Computed formation energy and electron–phonon coupling constant in a set of crystals of space group I4mm

The following values of formation energy and electron–phonon coupling constant were obtained by calculation for 11 crystals of space group I4mm. All calculations used r2SCAN as implemented in the unnamed plane-wave code.

| crystal | formation energy (eV/atom) | electron–phonon coupling λ |
|---|---|---|
| TaSiGe | -0.238 | 0.291 |
| WSiGe | -0.063 | 0.093 |
| SrNiGe3 | -0.464 | 0.416 |
| BaAl3Cu | -0.241 | 0.495 |
| VSiGe | -0.202 | 0.261 |
| SrMg2InGe | -0.471 | 0.230 |
| BaIn2AuGe | -0.601 | 0.373 |
| BaCuSn3 | -0.423 | 0.303 |
| SrIrGe3 | -0.576 | 0.425 |
| SrPdGe3 | -0.563 | 0.518 |
| BaGa3Pt | -0.707 | 0.571 |

- Of all entries, WSiGe has the highest formation energy (-0.063 eV/atom) and BaGa3Pt the lowest (-0.707 eV/atom).
- The data indicate that a smaller electron–phonon coupling constant is usually found alongside a higher formation energy.
- Compared with SrMg2InGe, BaAl3Cu has a higher formation energy, -0.241 eV/atom against -0.471 eV/atom. Its electron–phonon coupling constant, however, is larger: 0.495 against 0.230.
- For the 3 entries that contain silicon, the mean formation energy comes to -0.168 eV/atom. The rest of the table averages -0.506 eV/atom.
- With a formation energy of -0.238 eV/atom, TaSiGe is close to BaAl3Cu (-0.241 eV/atom). The electron–phonon coupling constant of the two is nonetheless quite different, 0.291 for TaSiGe and 0.495 for BaAl3Cu.